The table lists the elastic constant C13 and elastic constant C44 of 13 crystals of space group P4mm. All values were calculated with PBEsol in the unnamed code.

| crystal | C13 (GPa) | C44 (GPa) |
|---|---|---|
| TiAlNiIr | 181.32 | 106 |
| NiCu2Ag | 157.15 | 95 |
| TiAlIrRu | 154.92 | 122 |
| TaAlNiCu | 153.91 | 127 |
| NbAlCuRh | 148.11 | 131 |
| TiCuAgRu | 120.95 | 70 |
| ZnPdRuPb | 120.20 | 42 |
| Ti2CuAg | 118.17 | 93 |
| Zn2Ni2SbAs | 87.07 | 57 |
| TiSnPb2O6 | 84.61 | 38 |
| KTi2PC | 16.11 | 1 |
| RbTi2PC | 16.10 | 0 |
| GeSnO2 | 13.08 | 28 |

In this table, the elastic constant C44 of NbAlCuRh is the highest, at 131 GPa. That of RbTi2PC is the lowest, at 0 GPa. In most cases, a higher elastic constant C44 comes with a higher elastic constant C13.

NbAlCuRh and TiAlNiIr go against this trend. NbAlCuRh has the higher elastic constant C44 of the two, 131 GPa against 106 GPa. Yet its elastic constant C13 is lower: 148.11 GPa against 181.32 GPa. The mean elastic constant C44 is 122 GPa for the 4 crystals that contain aluminium. It is 47 GPa for the remaining ones.